**Calculated volume per atom and density of crystals of space group Pm that contain phosphorus**

This table collects calculated volume per atom and density for 13 crystals of space group Pm that contain phosphorus, obtained with PET-OMat-S as implemented in UPET 0.3.1. From the formula alone follows the mean atomic mass, so this column is not a calculated result.

<table>
<tr><th>crystal</th><th>volume per atom (Å³)</th><th>density (g/cm³)</th><th>mean atomic mass (u)</th></tr>
<tr><td>Ga2In2AsP3</td><td>24.3</td><td>4.594</td><td>67.1</td></tr>
<tr><td>Al7GaP4N4</td><td>15.2</td><td>2.986</td><td>27.4</td></tr>
<tr><td>In3P2N</td><td>22.5</td><td>5.172</td><td>70.1</td></tr>
<tr><td>Si5GeP7N</td><td>21.3</td><td>2.475</td><td>31.7</td></tr>
<tr><td>AlGaBiP</td><td>26.8</td><td>5.216</td><td>84.2</td></tr>
<tr><td>Al4AsPN2</td><td>15.7</td><td>3.197</td><td>30.2</td></tr>
<tr><td>AlIn3PN3</td><td>16.7</td><td>5.512</td><td>55.6</td></tr>
<tr><td>AlIn7AsP7</td><td>26.0</td><td>4.475</td><td>70.2</td></tr>
<tr><td>AlTlAsP</td><td>25.7</td><td>5.447</td><td>84.3</td></tr>
<tr><td>Al3GaAs3P</td><td>22.9</td><td>3.688</td><td>50.8</td></tr>
<tr><td>SiGe5P8</td><td>23.3</td><td>3.260</td><td>45.6</td></tr>
<tr><td>Al4Sb2AsP</td><td>25.9</td><td>3.672</td><td>57.2</td></tr>
<tr><td>ScAl2GaP4</td><td>22.2</td><td>2.731</td><td>36.6</td></tr>
</table>

- Of all entries, AlGaBiP has the largest volume per atom (26.8 Å³) and Al7GaP4N4 the smallest (15.2 Å³).
- In general, a larger volume per atom goes with a higher mean atomic mass in this table, though not in every case.
- For AlIn7AsP7 and AlTlAsP, the tendency is reversed. Although AlIn7AsP7 has the larger volume per atom (26.0 Å³ against 25.7 Å³), its mean atomic mass of 70.2 u is lower than that of AlTlAsP, 84.3 u.
- An exception of the same kind is SiGe5P8 compared with In3P2N. Here SiGe5P8 has the larger volume per atom (23.3 Å³ against 22.5 Å³ for In3P2N), and its mean atomic mass is nevertheless lower (45.6 u against 70.1 u).
- In3P2N and ScAl2GaP4 have nearly the same volume per atom (22.5 Å³ and 22.2 Å³) but clearly different values of mean atomic mass (70.1 u and 36.6 u).